Listed are 10 crystals of space group P4/mmm with their density, Fermi velocity and volume per atom, as calculated with PW91 in VASP 6.6.1.

| crystal | density (g/cm³) | mean Fermi velocity (×10⁵ m/s) | volume per atom (Å³) |
|---|---|---|---|
| NaBi | 6.596 | 9.70 | 29.20 |
| LiBi | 7.408 | 13.20 | 24.20 |
| Al2Pt | 7.700 | 8.11 | 17.90 |
| Al2Ir | 7.871 | 8.47 | 17.31 |
| Al2Rh | 5.101 | 7.20 | 17.02 |
| Al2Ru | 5.054 | 8.30 | 16.98 |
| Ti3W | 8.107 | 2.93 | 16.77 |
| Ni3Pd | 9.677 | 2.29 | 12.12 |
| Co3Pd | 9.713 | 2.87 | 12.11 |
| ZnNiCu2 | 8.633 | 6.25 | 12.08 |

Of the crystals listed, LiBi has the highest Fermi velocity (13.20 ×10⁵ m/s) and Ni3Pd the lowest Fermi velocity (2.29 ×10⁵ m/s). In most cases, the volume per atom increases as the Fermi velocity does. Against this tendency, ZnNiCu2 has a higher Fermi velocity than Ni3Pd (6.25 ×10⁵ m/s against 2.29 ×10⁵ m/s) and still a smaller volume per atom (12.08 Å³ against 12.12 Å³).

With PW91, volumes usually come out slightly large and densities correspondingly slightly low.